**Results for crystals of space group P31m that contain tellurium: mean nearest-neighbour distance, effective hole mass and lattice parameter c**

The table lists the mean nearest-neighbour distance, effective hole mass and lattice parameter c of 8 crystals of space group P31m that contain tellurium, which I calculated with PBEsol in GPAW 26.7.0.

| crystal | mean nearest-neighbour distance (Å) | hole mass (mₑ) | c (Å) |
|---|---|---|---|
| Mg6TeSe5 | 2.59 | 0.54 | 6.88 |
| Zn6TeS5 | 2.34 | 0.39 | 6.34 |
| Pb6Te3SeS2 | 2.91 | 0.43 | 6.39 |
| Zn3Be3Te2Se3S | 2.30 | 0.38 | 6.41 |
| ZnCd5Te6 | 2.73 | 0.17 | 7.42 |
| Mg6Te5Se | 2.70 | 0.46 | 7.30 |
| Mg5ZnTe6 | 2.72 | 0.40 | 7.35 |
| ZnBe3Cd2Te3Se3 | 2.37 | 0.30 | 6.71 |

The mean nearest-neighbour distance and the effective hole mass do not appear to be related in any clear way here.